The values in the following table, the change in volume per atom and distance to the site's neighbours of 7 aluminium-doped crystals that contain oxygen, were obtained from PET-OMat-S calculations in UPET 0.3.1.

```
crystal    crystal structure                      defect  change in volume (%)  mean distance to neighbours (Å)
ScFe2BiO6                 R3  Al-doped, cell of 40 atoms                  -1.4                           1.8891
ZrHfSi2O8              I-4m2  Al-doped, cell of 36 atoms                   1.2                           1.7453
HfSn3O8                 Cmmm  Al-doped, cell of 24 atoms                  -2.9                           1.9712
ZnCdO2                Pmn2_1  Al-doped, cell of 32 atoms                  -0.9                           1.8185
SiO2                  P6_322  Al-doped, cell of 36 atoms                   1.6                           1.7472
MgO                 wurtzite  Al-doped, cell of 36 atoms                  -0.4                           1.8165
Zn5CdO6                 P3m1  Al-doped, cell of 48 atoms                  -0.3                           1.8233
```

Crystals with a larger distance to the site's neighbours tend to have a smaller change in volume per atom. One exception is Al-doped SiO2, which has a larger distance to the site's neighbours than Al-doped ZrHfSi2O8 (1.7472 Å against 1.7453 Å) but a larger change in volume per atom (1.6 % against 1.2 %).